**Table of Fermi velocity, maximum zone-centre phonon frequency without LO shift and minimum optical phonon frequency: crystals of space group I4/mmm**

We ran AM05 calculations in SIESTA for 7 crystals of space group I4/mmm, and the table shows the resulting Fermi velocity, maximum zone-centre phonon frequency without LO shift and minimum optical phonon frequency.

| crystal | mean Fermi velocity (×10⁵ m/s) | max. phonon at Γ, no LO shift (cm⁻¹) | min. optical phonon at Γ (cm⁻¹) |
|---|---|---|---|
| AlCd2 | 12.475 | 245 | 103 |
| CaLi2 | 5.350 | 307 | 184 |
| AlAu2 | 11.854 | 219 | 100 |
| InNi3 | 1.860 | 261 | 141 |
| Hf2Ag | 4.758 | 163 | 114 |
| AlRh2 | 2.936 | 356 | 128 |
| CaCd2 | 7.970 | 172 | 110 |

The highest Fermi velocity in this set belongs to AlCd2 (12.475 ×10⁵ m/s). The lowest belongs to InNi3 (1.860 ×10⁵ m/s). There is a general trend in the table for the Fermi velocity to be lower where the minimum optical phonon frequency is higher. The trend does not hold for CaLi2 and AlRh2. CaLi2 has a higher minimum optical phonon frequency than AlRh2 (184 cm⁻¹ and 128 cm⁻¹). Its Fermi velocity of 5.350 ×10⁵ m/s is still higher than the 2.936 ×10⁵ m/s of AlRh2. The 3 crystals that contain aluminium have a mean Fermi velocity of 9.088 ×10⁵ m/s. The others average 4.984 ×10⁵ m/s.